Calculated formation energy, mean nearest-neighbour distance and density of crystals of four elements

The table lists the formation energy, mean nearest-neighbour distance and density of 6 crystals of four elements, calculated with PET-OMat-S in UPET.

```
crystal,formation energy (eV/atom),mean nearest-neighbour distance (Å),density (g/cm³)
MnFe2Ni6Pt3 (Pmm2),-0.200,2.584,12.25
Ta4NbMo3C6 (Pm),-0.406,2.161,11.59
PdPtSiGe (Pmc2_1),-0.521,2.479,10.45
YPd2B2C (I4/mmm),-0.526,1.931,7.27
Mn4FeRh7Si4 (P-43m),-0.546,2.542,8.80
Y2GaBN4 (Pm),-0.997,1.819,5.32
```

The table shows a broad positive relation between density and formation energy: a higher density usually accompanies a higher formation energy. A deviation: Mn4FeRh7Si4 has density 8.80 g/cm³ and formation energy -0.546 eV/atom, while YPd2B2C has density 7.27 g/cm³ and formation energy -0.526 eV/atom. Although the density of Mn4FeRh7Si4 is higher, its formation energy is lower.